For 12 crystals of four elements, the table gives the densities of states near the Fermi level as calculated in VASP at the LAK level. The geometries used here come from earlier relaxations with r2SCAN. Mean atomic masses need no calculation of the kind above. They are read off the chemical formula.

| crystal | mean atomic mass (u) | DOS within 0.2 eV of the Fermi level (states/eV per atom) |
|---|---|---|
| Ga2In2AsN3 (R3m) | 60.8 | 0.15 |
| GaInAsN (R3m) | 68.4 | 0.21 |
| TiTaNb2N4 (P3m1) | 58.8 | 0.33 |
| ZrTaAlC (P-6m2) | 77.8 | 0.36 |
| TaSnPb2O6 (P4/mmm) | 81.0 | 0.38 |
| InAu2PdSn4 (P2/m) | 136.3 | 0.40 |
| InNiAgAu (F-43m) | 119.6 | 0.41 |
| ZrWMo2N4 (P2/m) | 65.4 | 0.45 |
| ZrHfTi2Si4 (Pmmm) | 59.7 | 0.48 |
| InNi3Pd3Sn (Pmm2) | 91.1 | 0.54 |
| HfTiV2Si4 (Pm) | 55.1 | 0.54 |
| TiRu2CN2 (I4/mmm) | 48.3 | 0.97 |

No clear trend links the density of states near the Fermi level to the mean atomic mass across these crystals.